Calculations with PBEsol in GPAW supply the volume per atom, effective electron mass and band gap of 14 crystals that contain caesium, and these values make up the table below. It should be kept in mind that the mean atomic mass follows from the formula alone and is not a computed result. Whether each of these crystals can be made is not settled by calculations of this kind. Some of them exist only on paper.

| crystal | structure | mean atomic mass (u) | volume per atom (Å³) | electron mass (mₑ) | band gap (eV) |
|---|---|---|---|---|---|
| CsKSiF6 | F-43m | 34.9 | 17.4 | 0.5 | 7.13 |
| Cs2BrCl | Heusler | 95.3 | 36.0 | 0.3 | 4.81 |
| Cs2SiCl3F3 | Fmm2 | 50.8 | 25.7 | 0.6 | 4.64 |
| Cs2MgCdBr6 | P-3m1 | 88.2 | 32.8 | 0.4 | 3.24 |
| Cs2AlInBr2Cl4 | I4/mmm | 70.9 | 31.4 | 0.4 | 2.24 |
| Cs4SnPb3F12 | Im-3m | 75.0 | 21.8 | 0.4 | 2.07 |
| Cs3CuS | P6_3/mmc | 98.9 | 50.2 | 0.6 | 1.72 |
| Cs6Cu2SO | P-3m1 | 97.3 | 45.2 | 0.8 | 1.70 |
| CsGeI2Cl | Pmmm | 99.0 | 36.2 | 0.8 | 1.66 |
| CsTlP2S6 | Imm2 | 59.2 | 26.8 | 0.7 | 1.61 |
| Cs2KInI6 | Fm-3m | 118.1 | 46.8 | 0.3 | 1.30 |
| CsCdBrCl2 | P4/mmm | 79.2 | 29.7 | 0.2 | 1.22 |
| CsK3SeS5 | Cm | 48.9 | 28.0 | 0.6 | 1.16 |
| CsGeCl3 | R3m | 62.4 | 28.9 | 0.5 | 1.00 |

The volume per atom ranges from 17.4 Å³ for CsKSiF6 to 50.2 Å³ for Cs3CuS. A general tendency may be observed here: the higher the mean atomic mass, the larger, as a rule, the volume per atom. The tendency does not hold in every case. Compare Cs4SnPb3F12 and CsK3SeS5: the former has the higher mean atomic mass (75.0 u against 48.9 u), but its volume per atom is smaller (21.8 Å³ against 28.0 Å³). The 3 crystals that contain fluorine have a mean volume per atom of 21.6 Å³, the others one of 35.6 Å³. The mean atomic mass hardly distinguishes Cs3CuS (98.9 u) from CsGeI2Cl (99.0 u). The volume per atom, however, does: 50.2 Å³ for Cs3CuS, 36.2 Å³ for CsGeI2Cl.